## Crystals of four elements: minimum direct gaps

For 16 crystals of four elements I calculated the minimum direct gaps with PBE0, running the calculations in VASP. The table lists the results. Before these calculations, the crystal structures were relaxed with r2SCAN. Unlike the other columns, the mean atomic mass needs no calculation beyond the formula.

<table>
<tr><th>crystal</th><th>structure</th><th>mean atomic mass (u)</th><th>minimum direct gap (eV)</th></tr>
<tr><td>AlGaSbAs</td><td>Cm</td><td>73.35</td><td>1.3</td></tr>
<tr><td>Ag2HgSnS4</td><td>Ama2</td><td>82.91</td><td>1.3</td></tr>
<tr><td>ZnSiSbAs</td><td>I2_12_12_1</td><td>72.54</td><td>1.6</td></tr>
<tr><td>AlGaIn2P4</td><td>R3m</td><td>56.28</td><td>2.4</td></tr>
<tr><td>Sr2ScNbO6</td><td>P4/mmm</td><td>40.91</td><td>2.9</td></tr>
<tr><td>HfTiPb3O7</td><td>I4mm</td><td>80.00</td><td>3.7</td></tr>
<tr><td>Hf2SiPbO8</td><td>Pm</td><td>60.02</td><td>3.7</td></tr>
<tr><td>Sr2VInO6</td><td>Fm-3m</td><td>43.70</td><td>3.9</td></tr>
<tr><td>Ba2SrTi3O9</td><td>P4/mmm</td><td>43.32</td><td>4.0</td></tr>
<tr><td>BaSrTi2O6</td><td>P4/mmm</td><td>41.67</td><td>4.1</td></tr>
<tr><td>LuScC3N6</td><td>Cm</td><td>30.91</td><td>4.2</td></tr>
<tr><td>SrCaTi2O6</td><td>P4/mmm</td><td>31.94</td><td>4.3</td></tr>
<tr><td>Cs2SrV4O12</td><td>P4/mmm</td><td>39.43</td><td>4.9</td></tr>
<tr><td>ZrSi2GeO8</td><td>P-1</td><td>29.00</td><td>5.2</td></tr>
<tr><td>Si2GeSnO8</td><td>P-1</td><td>31.29</td><td>5.3</td></tr>
<tr><td>Y4HfTi3O14</td><td>R-3m</td><td>40.99</td><td>5.3</td></tr>
</table>

Most crystals with a larger minimum direct gap come out with a lower mean atomic mass. Compare Y4HfTi3O14 with LuScC3N6. With 5.3 eV against 4.2 eV, Y4HfTi3O14 has a larger minimum direct gap, yet its mean atomic mass of 40.99 u is higher than the 30.91 u of LuScC3N6. The mean minimum direct gap comes to 4.3 eV over the 11 crystals that contain oxygen, and to 2.2 eV over all others.